Formation energy and density for a set of crystals that contain hydrogen

For 18 crystals that contain hydrogen, formation energy and density were computed with UPET 0.3.1 at the PET-MAD-S 1.6 level and are collected below.

```
crystal	formation energy (eV/atom)	density (g/cm³)
RbHgH3 (cubic perovskite)	0.04	6.796
LiGaPdH6 (P-31c)	0.06	4.042
KHF2 (I4/mcm)	-2.44	2.443
Cd2H3F (Pn-3m)	-0.20	5.858
Ac4AsPH4Br2 (C2/m)	-1.45	7.185
Rb2Pb2H5Br (P4/mmm)	-0.21	4.713
Ba2HI2F (P-4m2)	-2.42	5.225
ZrHfH4 (Fd-3m)	-0.56	8.424
LiAlH4 (P-43m)	-0.11	0.969
NaLiH4N2 (Fdd2)	-0.46	1.389
Sr2AsH (P4/mmm)	-1.03	3.970
CaMgHN (I-4m2)	-0.74	2.489
MoH (P4_2/mmc)	0.20	8.644
YGaH2S2 (Pmm2)	-0.73	4.509
SrCaH4 (Pmc2_1)	-0.63	2.741
K2PdH4 (I4/mmm)	-0.33	2.421
LiCuHBr (P3m1)	-0.40	4.185
AlH3 (Cmcm)	-0.02	1.271
```

With 8.644 g/cm³, the density of MoH is the highest in the set. At the other end, LiAlH4 has 0.969 g/cm³. In this set, density and formation energy appear unrelated. The 4 crystals that contain lithium have a mean density of 2.646 g/cm³, the others 4.763 g/cm³.